Crystals that contain gallium: formation energy, volume per atom, effective hole mass and effective electron mass

Below are 13 crystals that contain gallium with their formation energy, volume per atom, effective hole mass and effective electron mass, all calculated with AM05 using VASP 6.6.1.

```
crystal             formation energy (eV/atom)  volume per atom (Å³)  hole mass (mₑ)  electron mass (mₑ)
Na2AlGaS4 (I-4)                        −1.0254                  22.9            0.74               0.304
Cs2GaBSe6 (P2_1)                       −0.6841                  32.5            1.63               0.845
Ga2CuPS2 (I-4m2)                       −0.4888                  19.0            0.30               0.130
AlGaIn2Se4 (Pm)                        −0.4822                  24.7            0.44               0.244
Al3GaOs2 (C2)                          −0.4614                  13.8            0.19               0.542
AlGaAu2S4 (I-4)                        −0.4188                  20.6            0.24               0.092
GaCuTeS (Cc)                           −0.3675                  22.3            0.23               0.087
GaAlAs2 (P-4m2)                        −0.3610                  22.9            0.16               0.073
AlGaInP3 (P3m1)                        −0.3568                  22.0            0.25               0.131
Ga3In2P5 (R3m)                         −0.2973                  22.2            0.22               0.116
AlGaInAs3 (C222_1)                     −0.2969                  24.6            0.10               0.041
GaInHgTe4 (I-4)                        −0.2804                  33.4            0.15               0.066
Al2GaSb2As (P3m1)                      −0.1616                  27.1            0.13               0.104
```

As a tendency, the effective hole mass is smaller where the formation energy is higher. The tendency does not hold for AlGaInP3 against Al3GaOs2. With a formation energy of −0.3568 eV/atom against −0.4614 eV/atom, AlGaInP3 still has an effective hole mass of 0.25 mₑ, which is larger than the 0.19 mₑ of Al3GaOs2.

Averaged over the 3 crystals that contain arsenic, the formation energy is −0.2732 eV/atom, against −0.4863 eV/atom for the others. At −0.1616 eV/atom, the formation energy of Al2GaSb2As is the highest. At −1.0254 eV/atom, that of Na2AlGaS4 is the lowest.